# Data brief on crystals that contain rubidium: minimum direct gaps

For 12 crystals that contain rubidium, I give the minimum direct gaps below. These are calculated values, obtained with G0W0@PBE as implemented in VASP. Before these calculations, all structures were relaxed with PBE. Unlike the other columns, the mean atomic mass follows from the formula alone.

| crystal | mean atomic mass (u) | minimum direct gap (eV) |
|---|---|---|
| RbTaO3 (cubic perovskite) | 63 | 3.526 |
| RbF (zinc blende) | 52 | 8.309 |
| RbTaO3 (R3m) | 63 | 4.461 |
| RbCl (P6_3/mmc) | 60 | 7.516 |
| Rb2GeF6 (P-3m1) | 40 | 10.034 |
| RbBiO2 (R-3m) | 82 | 2.328 |
| RbF (P6_3/mmc) | 52 | 8.122 |
| RbAu3Se2 (P-3m1) | 139 | 2.658 |
| Rb2TiF6 (P-3m1) | 37 | 8.846 |
| RbClO3 (R3m) | 34 | 8.778 |
| RbScCdN2 (P-4m2) | 54 | 1.868 |
| CsRbHfF6 (P3m1) | 57 | 10.313 |

Of all entries, CsRbHfF6 shows the largest minimum direct gap, 10.313 eV. At the other end is RbScCdN2, with 1.868 eV. As a rule, the minimum direct gap is smaller where the mean atomic mass is higher, with some exceptions. I note an exception in RbTaO3 (R3m) and RbScCdN2. The mean atomic mass is 63 u for RbTaO3 (R3m) and 54 u for RbScCdN2, and the minimum direct gap is 4.461 eV and 1.868 eV, so the minimum direct gap of RbTaO3 (R3m) is larger.